We report calculated lattice parameter b and lattice parameter a for 10 crystals of space group P1 that contain selenium. Calculations used SevenNet-l3i5 in SevenNet.

```json
[
  {"crystal": "CsRbLu2Se4", "b (Å)": 8.5207, "a (Å)": 8.3704},
  {"crystal": "Na4Mg2SeS3", "b (Å)": 7.9068, "a (Å)": 7.9116},
  {"crystal": "Al3Ga5Te2Se2S4", "b (Å)": 7.1742, "a (Å)": 7.1689},
  {"crystal": "AlGa3TeSeS2", "b (Å)": 7.1460, "a (Å)": 7.1462},
  {"crystal": "Al3GaTeSeS2", "b (Å)": 7.1059, "a (Å)": 7.1081},
  {"crystal": "Zr3HfSe8", "b (Å)": 6.5123, "a (Å)": 6.4171},
  {"crystal": "ZnCu2GeTe3Se", "b (Å)": 5.9789, "a (Å)": 5.9718},
  {"crystal": "Ga2CuAgTe2SeS", "b (Å)": 6.0007, "a (Å)": 5.9117},
  {"crystal": "ZnCu2GeTe2Se2", "b (Å)": 5.8736, "a (Å)": 5.8811},
  {"crystal": "ZnCu2GeTeSe3", "b (Å)": 5.7718, "a (Å)": 5.7694}
]
```

The lattice parameter b of CsRbLu2Se4, 8.5207 Å, is the maximum of the set. The minimum, 5.7718 Å, belongs to ZnCu2GeTeSe3. In most cases the lattice parameter b is larger where the lattice parameter a is larger. ZnCu2GeTe3Se deviates from this trend: its lattice parameter a (5.9718 Å) exceeds that of Ga2CuAgTe2SeS (5.9117 Å), yet its lattice parameter b (5.9789 Å) is smaller than that of Ga2CuAgTe2SeS (6.0007 Å). For the subset of 4 crystals that contain copper, the mean lattice parameter b is 5.9062 Å. For the remaining crystals it is 7.3943 Å.